## Calculated Poisson's ratio, lattice parameter a and Debye temperature of crystals with the Heusler structure

For 19 crystals with the Heusler structure, the Poisson's ratio, lattice parameter a and Debye temperature were calculated with PBEsol using Quantum ESPRESSO 7.5, and the results are given below.

| crystal | Poisson's ratio | a (Å) | elastic Debye temperature (K) |
|---|---|---|---|
| Cs2BrCl | 0.27 | 8.31 | 145.1 |
| Cs2HgSe | 0.28 | 8.43 | 116.2 |
| Sc2ZnCd | 0.29 | 6.80 | 326.4 |
| AlGaCo2 | 0.29 | 5.66 | 521.3 |
| Cs2HgS | 0.30 | 8.25 | 122.1 |
| LiAlAg2 | 0.31 | 6.24 | 316.1 |
| TiVRu2 | 0.32 | 6.01 | 474.6 |
| LiAg2Si | 0.32 | 6.17 | 319.1 |
| Ti2FeCo | 0.32 | 5.86 | 481.2 |
| TiAlNi2 | 0.32 | 5.83 | 479.3 |
| MgNi2Sb | 0.34 | 6.10 | 335.7 |
| YCu2Pb | 0.34 | 6.64 | 226.9 |
| HfZnCu2 | 0.35 | 6.08 | 290.5 |
| NbAlCu2 | 0.38 | 6.04 | 334.5 |
| TiNbMo2 | 0.39 | 6.32 | 312.6 |
| YAlAg2 | 0.40 | 6.74 | 214.2 |
| ScAlAu2 | 0.41 | 6.50 | 200.2 |
| Hf2CoPd | 0.41 | 6.40 | 211.9 |
| NbV2W | 0.41 | 6.17 | 270.7 |

- The highest Debye temperature in the table belongs to AlGaCo2, at 521.3 K, and the lowest to Cs2HgSe, at 116.2 K.
- Where the Debye temperature is higher, the lattice parameter a is mostly smaller.
- Sc2ZnCd and NbV2W go against this tendency. The Debye temperature of Sc2ZnCd is higher (326.4 K against 270.7 K), yet its lattice parameter a is larger: 6.80 Å against 6.17 Å.
- Of the crystals, 3 contain caesium. Their mean Debye temperature is 127.8 K, compared with 332.2 K for the remainder.